## Crystals with the hcp structure: Fermi velocity, basal-plane Drude plasma energy, density of states near the Fermi level and c-axis product of resistivity and mean free path

Listed are 6 crystals with the hcp structure together with their Fermi velocity, basal-plane Drude plasma energy, density of states near the Fermi level and c-axis product of resistivity and mean free path. The numbers come from calculations with WC, run in FLEUR. The crystal structures were relaxed beforehand with PBEsol, a different method from the one used for the values here.

\begin{tabular}{lrrrr}
\hline
crystal & mean Fermi velocity (×10⁵ m/s) & basal-plane Drude plasma energy (eV) & DOS within 0.2 eV of the Fermi level (states/eV per atom) & c-axis product of resistivity and mean free path (×10⁻¹⁶ Ω m²) \\
\hline
Ru & 7.0 & 8.58 & 0.764 & 3.757 \\
Tl & 11.6 & 7.25 & 0.409 & 8.676 \\
Tc & 5.2 & 7.74 & 0.970 & 3.801 \\
Re & 5.2 & 7.15 & 0.783 & 4.469 \\
Li & 7.7 & 6.55 & 0.488 & 9.915 \\
Os & 8.0 & 8.10 & 0.574 & 4.308 \\
\hline
\end{tabular}

The basal-plane Drude plasma energy spans a range from 6.55 eV for Li up to 8.58 eV for Ru, which mark the lowest and highest values in the set. Crystals with a larger c-axis product of resistivity and mean free path tend to have a lower basal-plane Drude plasma energy, though the trend has exceptions. A case that breaks the pattern is Tl. Its c-axis product of resistivity and mean free path of 8.676 ×10⁻¹⁶ Ω m² is larger than the 4.469 ×10⁻¹⁶ Ω m² of Re, and yet its basal-plane Drude plasma energy, at 7.25 eV, is higher than the 7.15 eV of Re.